Table: minimum direct gaps of crystals of space group R-3 that contain oxygen

For 6 crystals of space group R-3 that contain oxygen, the minimum direct gaps were calculated with HSE06 using Quantum ESPRESSO, and the results are collected in the table below. Before these calculations, all structures were relaxed using r2SCAN. Unlike the other columns, the mean atomic mass was not calculated. It is fixed by the formula of each crystal.

```
crystal	mean atomic mass (u)	minimum direct gap (eV)
HfZnO3	58	5.762
La2O3	65	5.156
HfCdO3	68	4.531
MgHfO3	50	6.327
Al6MoO12	24	3.784
NaNbO3	33	5.666
```

MgHfO3 has the largest minimum direct gap in the table, at 6.327 eV, whereas the smallest minimum direct gap belongs to Al6MoO12, at 3.784 eV. For this set of crystals, the mean atomic mass neither rises nor falls consistently with the minimum direct gap. The minimum direct gap hardly distinguishes HfZnO3 from NaNbO3, with 5.762 eV against 5.666 eV. The mean atomic mass, by contrast, is 58 u for HfZnO3 and 33 u for NaNbO3.